The 13 point defects in crystals that contain tungsten in the following table are characterised by their distance to the site's neighbours and maximum gap near the Fermi level, each value being the result of a calculation with PBEsol in VASP.

| crystal | crystal structure | defect | mean distance to neighbours (Å) | max. gap near the Fermi level (eV) |
|---|---|---|---|---|
| WPb2O5 | C2/m | 12.5% Sb | 2.3161 | 2.7 |
| WMoO6 | Cmm2 | 4.17% N | 1.9220 | 0.8 |
| WS2 | – | 8.33% V, sheet | 2.3492 | 1.7 |
| WPbO4 | P2_13 | Bi-doped, cell of 24 atoms | 2.0410 | 1.9 |
| WTe2 | – | 8.33% Ta, sheet | 2.7554 | 1.1 |
| Ba2CaWS6 | I4/m | La-doped, cell of 30 atoms | 3.1386 | 0.4 |
| WO3 | ReO3 type | 25% Ta | 1.9599 | 1.1 |
| WSeS | – | I-doped, sheet, cell of 36 atoms | 2.7903 | 1.4 |
| Ca3WO6 | P2_1/c | 4.17% Cl | 2.4933 | 3.2 |
| CaWO4 | I4_1/a | Se-doped, cell of 24 atoms | 2.3326 | 2.4 |
| WSnO5 | Pm | Ta-doped, cell of 28 atoms | 1.9980 | 1.8 |
| WSe2 | – | Br-doped, sheet, cell of 36 atoms | 2.6152 | 1.4 |
| W3MoO12 | P4 | N-doped, cell of 32 atoms | 1.8077 | 0.2 |

Among these crystals the maximum gap near the Fermi level is largest for Ca3WO6 with 4.17% Cl, at 3.2 eV, and smallest for N-doped W3MoO12, at 0.2 eV. If one sets the distance to the site's neighbours against the maximum gap near the Fermi level, no consistent pattern emerges for these crystals.